**Cadmium-doped crystals that contain selenium and their substitution energy, change in volume per atom and distance to the site's neighbours**

The table below lists substitution energy, change in volume per atom and distance to the site's neighbours for 7 cadmium-doped crystals that contain selenium. All values were calculated with PET-MAD-S 1.6 in UPET.

```
crystal	crystal structure	defect	substitution energy (eV)	change in volume (%)	mean distance to neighbours (Å)
Ag2HgSnTe2Se2	Fmm2	Cd-doped, cell of 32 atoms	-0.87	-0.126	2.7706
CuSe2	Pnnm	Cd-doped, cell of 24 atoms	-0.51	3.433	2.7662
AlAgSe2	I2_12_12_1	Cd-doped, −1.5% biaxial strain in the (100) plane, cell of 32 atoms	-0.22	0.417	2.6795
Ag3SbSe3	R3c	Cd-doped, cell of 28 atoms	-0.20	0.315	2.5833
ZnHgSe2	P3m1	Cd-doped, cell of 32 atoms	0.12	1.468	2.6459
InCuSe2	I-42d	Cd-doped, cell of 32 atoms	0.18	-0.170	2.6350
GaCuSiSe4	I-4	Cd-doped, cell of 35 atoms	0.51	1.381	2.6199
```

Distance to the site's neighbours and substitution energy mostly move in opposite directions. Where the distance to the site's neighbours is larger, the substitution energy is usually lower. Cd-doped InCuSe2 is one case that doesn't fit. Its distance to the site's neighbours of 2.6350 Å is larger than the 2.5833 Å of Cd-doped Ag3SbSe3. Its substitution energy of 0.18 eV is higher than the -0.20 eV of Cd-doped Ag3SbSe3. Each defect is neutral. Its energy is for atoms exchanged with the pure elements.